## Transverse speed of sound and elastic constant C13 of crystals of space group I-4m2

For 14 crystals of space group I-4m2, the table gives the transverse speed of sound and elastic constant C13 that HSE06 calculations in the unnamed plane-wave code yield. The mean atomic mass in the table follows from the formula rather than from the calculations.

```
crystal    transverse speed of sound (km/s)  mean atomic mass (u)  C13 (GPa)
SrCuPdGe2                              2.32                  80.6      64.33
Ga2CuPS2                               3.16                  49.7      61.54
SrCuAuGe2                              2.26                  98.7      55.64
Ga2CuPSe2                              2.72                  65.3      54.70
Mg2Cd3S5                               2.29                  54.6      51.85
SrCuAgGe2                              2.44                  80.9      51.64
SrTaNiAs2                              1.90                  95.4      51.57
SrTiNiAs2                              2.28                  68.8      48.68
BaMgSi3                                1.99                  49.2      46.99
Mg2Cd3Se5                              1.90                  78.1      42.97
SrZnCuGe2                              2.84                  72.4      39.59
Mg2Cd3Te5                              1.70                 102.4      32.53
BaMgAl3                                3.43                  48.5      28.80
BaMgGa3                                2.62                  74.2      26.66
```

The data give no clear link between the elastic constant C13 and the mean atomic mass.